**The energy above the bulk, mean nearest-neighbour distance and net spin moment per atom of single layers**

Here the calculated energy above the bulk, mean nearest-neighbour distance and net spin moment per atom are shown for 16 single layers. The values come from rVV10 calculations carried out in the unnamed code.

| crystal | energy above the bulk (J/m²) | mean nearest-neighbour distance (Å) | net moment per atom (μB) |
|---|---|---|---|
| FeNiI4 | 0.30 | 2.788 | 1.000 |
| Nb3ReSe8 | 0.47 | 2.599 | 0.003 |
| NiBr2 | 0.29 | 2.572 | 0.667 |
| CrSiTe3 | 0.37 | 2.557 | 0.600 |
| MnFeP2Te6 | 0.44 | 2.542 | 0.259 |
| MnZnCl4 | 0.25 | 2.514 | 0.833 |
| VSnS4 | 0.41 | 2.444 | 0.132 |
| VPtSnS6 | 0.41 | 2.422 | 0.111 |
| TiGaCl6 | 0.24 | 2.420 | 0.125 |
| MnFePBr | 0.54 | 2.346 | 0.990 |
| Cr3InCl4O4 | 0.29 | 2.150 | 0.750 |
| CrClO | 0.29 | 2.111 | 1.000 |
| MnCrAl2Cl4O4 | 0.29 | 2.050 | 0.583 |
| MnSb2F12 | 0.26 | 1.949 | 0.333 |
| VMoO5 | 0.64 | 1.729 | 0.141 |
| NiIClO8 | 0.25 | 1.679 | 0.182 |

In this table, the energy above the bulk and the net spin moment per atom show no clear relation to each other. Among the crystals, 3 contain vanadium. Their mean net spin moment per atom is 0.128 μB, compared with 0.563 μB for the remaining ones.